I used GPAW with r2SCAN to calculate the band gaps for 9 crystals that contain oxygen. The table gives the values I obtained. The column with the mean atomic mass only depends on the formula, so it is not a calculated result.

| crystal | structure | mean atomic mass (u) | band gap (eV) |
|---|---|---|---|
| Ba3Ta2PbO9 | P6_3/mmc | 75 | 3.3 |
| PbTeO3 | P2_1/m | 77 | 2.8 |
| YInO3 | Pm | 50 | 2.6 |
| TaNbO5 | Immm | 51 | 2.3 |
| CaSn2PbO6 | I-42m | 58 | 2.3 |
| NbVO5 | Cm | 32 | 2.0 |
| AlAgO2 | R-3m | 42 | 1.4 |
| HfTiNb2O8 | Pm | 45 | 0.0 |
| NbSi2GeO8 | Pm | 29 | 0.0 |

If I only take the 3 crystals that contain lead, the mean band gap is 2.8 eV. The other crystals give a mean of 1.4 eV. When I compared the band gap with the mean atomic mass, a larger band gap was most of the time linked to a higher mean atomic mass. An example that breaks the pattern is NbVO5 compared with HfTiNb2O8. Its band gap (2.0 eV) is larger than that of HfTiNb2O8 (0.0 eV), and still its mean atomic mass (32 u) is lower than the 45 u of HfTiNb2O8.